Table of lattice parameter b and maximum zone-centre phonon frequency without LO shift for crystals of space group Amm2 that contain fluorine

This table covers 6 crystals of space group Amm2 that contain fluorine. For each of them it gives the lattice parameter b and maximum zone-centre phonon frequency without LO shift. The values come from PET-MAD-S 1.6+D3(BJ) calculations run in UPET.

\begin{tabular}{lrr}
\hline
crystal & b (Å) & max. phonon at Γ, no LO shift (cm⁻¹) \\
\hline
MoGeP2F4 & 9.31 & 671.98 \\
NbInF8 & 6.29 & 715.73 \\
ScNbF8 & 6.21 & 720.51 \\
TiMoN2F4 & 7.75 & 1100.51 \\
MoGeN2F4 & 8.09 & 1211.48 \\
MoSiN2F4 & 8.07 & 1235.16 \\
\hline
\end{tabular}

The largest lattice parameter b in the table belongs to MoGeP2F4, with 9.31 Å. The smallest belongs to ScNbF8, with 6.21 Å. No clear tendency links the maximum zone-centre phonon frequency without LO shift to the lattice parameter b here.